The table lists the electron affinity and band gap of 17 films that contain selenium, which we calculate with PBEsol in GPAW. These calculations start from structures that we relax beforehand with r2SCAN.

```
crystal,crystal structure,film,electron affinity (eV),band gap (eV)
Cd3SeS2(010),Imm2,18.8 Å,4.77,1.07
ZnIn2Se4(101),I-42m,15.3 Å,4.75,0.90
MgCd5SeS5(10-10),P31m,18.6 Å,4.57,1.55
Mg5Te3Se2(100),C2/m,13.7 Å,4.14,1.15
BeCd4Te3Se2(010),Cm,8.6 Å,3.93,1.62
BiSeI(010),Pnma,6.3 Å,3.93,1.35
ZnHgSeS(11-20),R3m,4.0 Å,3.83,1.96
Cd3Se2S(100),Imm2,4.3 Å,3.70,2.15
NaInSe2(11-20),R-3m,7.9 Å,3.67,1.77
SrMgSe2(110),P4/mmm,5.9 Å,3.47,1.40
Mg2TeSe(11-20),–,"8 Å, Te at the surface",3.41,2.66
Mg4Se3S(11-20),P-6m2,8.9 Å,3.40,2.28
ZnBeCdSe3(11-20),P3m1,4.0 Å,3.32,2.69
ZnSe(10-10),wurtzite,3.5 Å,3.23,2.51
Pb3Se2S(010),Immm,6.0 Å,3.10,1.38
NaLuSeS(110),I4_1md,11.9 Å,2.86,2.08
Ca3SeS2(11-20),P-6m2,10.0 Å,2.45,1.98
```

The band gap is largest for ZnBeCdSe3(11-20), at 2.69 eV, and smallest for ZnIn2Se4(101), at 0.90 eV. In most cases, a larger electron affinity goes with a smaller band gap. The tendency does not hold for Cd3Se2S(100) and Pb3Se2S(010). Although Cd3Se2S(100) has the larger electron affinity of the two, 3.70 eV against 3.10 eV, its band gap of 2.15 eV is larger than the 1.38 eV of Pb3Se2S(010). Likewise, Mg2TeSe(11-20) shows the larger electron affinity (3.41 eV, compared with 2.45 eV for Ca3SeS2(11-20)), while its band gap is larger: 2.66 eV against 1.98 eV for Ca3SeS2(11-20). With almost equal electron affinity, 3.47 eV for SrMgSe2(110) and 3.41 eV for Mg2TeSe(11-20), the two crystals still differ clearly in band gap (1.40 eV and 2.66 eV).